What follows are 20 crystals of space group P-6m2 with their mean nearest-neighbour distance and density. Every value comes from our own optB88-vdW calculations in VASP.

```
crystal    mean nearest-neighbour distance (Å)  density (g/cm³)
NiIr11                                    2.71           20.806
NbPt6Mo                                   2.75           17.824
Pd3Pt                                     2.77           13.829
Fe2CoPt                                   2.52           11.808
MnFe2Pt                                   2.63           11.086
HfNbN2                                    2.27           10.777
Zn3Pt                                     2.68           10.705
ZrHfSO                                    2.45            8.897
ZrMo3N4                                   2.17            8.486
NbVN2                                     2.14            7.162
ZnAgSi                                    2.60            6.452
TaSnS4                                    2.56            5.550
ScV2BrN2                                  2.11            5.352
GaB5Sb3N3                                 2.00            4.597
Ga2SeS                                    2.43            4.396
Ti2CN                                     2.05            4.347
B2SbN                                     1.94            4.100
B2AsN                                     1.77            3.347
GaB5P3N3                                  1.75            2.648
AlBN2                                     1.66            2.400
```

On the whole, the mean nearest-neighbour distance goes up as the density goes up. Expect some exceptions. For HfNbN2 and ZnAgSi the rule breaks down. The density is 10.777 g/cm³ for HfNbN2 and 6.452 g/cm³ for ZnAgSi, while the mean nearest-neighbour distance is 2.27 Å for HfNbN2 and 2.60 Å for ZnAgSi, so the mean nearest-neighbour distance of HfNbN2 is smaller. No crystal in the table has a mean nearest-neighbour distance above that of Pd3Pt (2.77 Å) or below that of AlBN2 (1.66 Å). Whether all of these crystals can be made is not something these calculations reveal. Some of them exist only on paper.